### On the densities of states near the Fermi level of crystals of three elements

In this table you will find 18 crystals of three elements. I computed their densities of states near the Fermi level with r2SCAN, running VASP 6.6.1. The crystal structures had been relaxed beforehand with a different method, PBEsol. The column with the mean atomic mass needs no calculation, since the formula already fixes it.

| crystal | structure | DOS within 0.2 eV of the Fermi level (states/eV per atom) | mean atomic mass (u) |
|---|---|---|---|
| SrCuP | P6_3/mmc | 0.07 | 60.7 |
| TiSnN2 | R-3m | 0.16 | 48.6 |
| La2CuS4 | I4/mmm | 0.17 | 67.1 |
| GePb5C4 | R3m | 0.18 | 115.7 |
| ZrHfN2 | R-3m | 0.30 | 74.4 |
| SrGa2Cd2 | I4/mmm | 0.32 | 90.4 |
| TiNiSi2 | Pmn2_1 | 0.33 | 40.7 |
| WSnS4 | Cmmm | 0.38 | 71.8 |
| ZnSiAs2 | P4/mmm | 0.42 | 60.8 |
| TaCrN2 | I4mm | 0.47 | 65.2 |
| GdCo2Ge2 | I4/mmm | 0.54 | 84.1 |
| Ta2FeRu | P4/mmm | 0.56 | 129.7 |
| CoRhAs | P-62m | 0.60 | 78.9 |
| In2Ni3Ag | I4mm | 0.61 | 85.6 |
| TaNbMo2 | P2/m | 0.63 | 116.4 |
| HfV3Si4 | Pm | 0.67 | 55.5 |
| Zr6ZnPt | Pm-3 | 1.17 | 101.0 |
| MnFeNi | P3m1 | 1.19 | 56.5 |

Knowing the density of states near the Fermi level of a crystal in this table tells us little about its mean atomic mass. I find the highest density of states near the Fermi level for MnFeNi, at 1.19 states/eV per atom, and the lowest for SrCuP, at 0.07 states/eV per atom.